This table lists the bulk modulus and formation energy of 14 crystals that contain antimony, which I calculated with LDA in the unnamed code. The mean atomic mass follows from the chemical formula alone, so it is not a computed result.

| crystal | structure | bulk modulus (GPa) | mean atomic mass (u) | formation energy (eV/atom) |
|---|---|---|---|---|
| NiCuPdSb | Pmmm | 178.5 | 87.60 | -0.14 |
| NaSbO3 | cubic perovskite | 169.7 | 38.55 | -1.74 |
| In4SbN3 | P-43m | 101.7 | 77.88 | 0.20 |
| AlGa3SbP3 | Pmm2 | 79.1 | 56.35 | -0.31 |
| Ga3InSbP3 | R3m | 73.6 | 67.33 | -0.23 |
| Ga2In2SbP3 | Cmm2 | 69.3 | 72.97 | -0.19 |
| AlGa3SbAs3 | Pmm2 | 68.9 | 72.83 | -0.27 |
| GaIn3SbP3 | R3m | 65.8 | 78.61 | -0.16 |
| In4SbP3 | P-43m | 63.0 | 84.25 | -0.14 |
| In4SbAs3 | P-43m | 56.0 | 100.73 | -0.15 |
| AlGa4In3Sb8 | R3m | 51.3 | 101.53 | -0.08 |
| In4Sb3P | P-43m | 51.0 | 106.94 | -0.08 |
| GaInSb2 | P3m1 | 49.8 | 107.02 | -0.07 |
| In4Bi3Sb | P-43m | 40.9 | 151.00 | 0.02 |

The bulk modulus ranges from 40.9 GPa for In4Bi3Sb up to 178.5 GPa for NiCuPdSb. Crystals with a higher bulk modulus mostly have a lower mean atomic mass. This does not hold for NiCuPdSb and AlGa3SbAs3: NiCuPdSb has the higher bulk modulus of the two, 178.5 GPa against 68.9 GPa, and still the higher mean atomic mass, 87.60 u against 72.83 u. In the series In4SbN3 101.7 GPa, In4SbP3 63.0 GPa, In4SbAs3 56.0 GPa, only one element changes, moving down a group of the periodic table, and the bulk modulus falls at every step. Of the crystals in the table, 10 contain indium. Their mean bulk modulus is 62.2 GPa, while the others average 124.0 GPa. These results do not establish that all of the crystals can be produced. Some of them have so far only been described on paper.